This table lists the ionisation energy, minimum direct gap and mean nearest-neighbour distance of 14 sheets that contain tin, calculated with PBEsol in SIESTA 5.4.2.

```
crystal   ionisation energy (eV)  minimum direct gap (eV)  mean nearest-neighbour distance (Å)
SnO2                       8.513                     2.98                               2.1274
GeSnI2F2                   6.150                     2.01                               2.6854
Hf2SnS6                    6.410                     1.50                               2.5153
ZrSnS4                     6.490                     1.45                               2.5601
SnBrN                      6.229                     1.31                               2.3569
ZrSn2S6                    6.436                     1.30                               2.5694
SnSe2                      6.146                     1.15                               2.7405
TiSn2S6                    6.244                     0.92                               2.5035
SnSb2Te4                   4.900                     0.83                               3.0595
SnSe                       4.384                     0.83                               2.7338
HfSn2Se6                   5.988                     0.81                               2.7040
SnTe                       4.137                     0.61                               2.9222
GeSnSe4                    5.798                     0.41                               2.6257
HfMoSnS6                   5.824                     0.28                               2.4612
```

In general, a larger minimum direct gap is accompanied by a higher ionisation energy, with some exceptions. One case that departs from this is GeSnI2F2, whose minimum direct gap of 2.01 eV exceeds the 1.30 eV of ZrSn2S6, while its ionisation energy of 6.150 eV is lower than the 6.436 eV of ZrSn2S6. Of the crystals listed, SnO2 has the highest ionisation energy (8.513 eV) and SnTe the lowest (4.137 eV).